### A table of electron affinity and minimum direct gap for films with (110) faces

The table below collects the electron affinity and minimum direct gap of 8 films with (110) faces, all of them calculated with LDA in CP2K. It should be said that the structures were not relaxed in these calculations but had been relaxed beforehand with HSE06.

| crystal | crystal structure | film | electron affinity (eV) | minimum direct gap (eV) |
|---|---|---|---|---|
| GaAlSb2(110) | I-42d | 8.7 Å | 4.17 | 1.2 |
| GeSn4Te5(110) | I4 | 13.9 Å | 3.91 | 0.9 |
| HgZnTe2(110) | I-42d | 11.1 Å | 4.18 | 1.0 |
| HC2N3(110) | Cmc2_1 | 11.6 Å | 3.85 | 3.4 |
| SnO2(110) | Pbcn | 3.7 Å | 6.45 | 1.5 |
| Bi2SeO6(110) | Ccce | 8.0 Å | 4.42 | 2.5 |
| La2SeNF(110) | C2/m | 11.4 Å | 2.81 | 2.0 |
| MgHgTe2(110) | I-42d | 11.4 Å | 4.20 | 1.3 |

The electron affinity and the minimum direct gap of these crystals do not appear to be related in any clear way. GeSn4Te5(110), with an electron affinity of 3.91 eV, and HC2N3(110), with 3.85 eV, are hardly to be told apart by this measure, but their minimum direct gaps, 0.9 eV and 3.4 eV, are clearly different. Of the crystals listed, SnO2(110) has the largest electron affinity, 6.45 eV, and La2SeNF(110) the smallest, at 2.81 eV.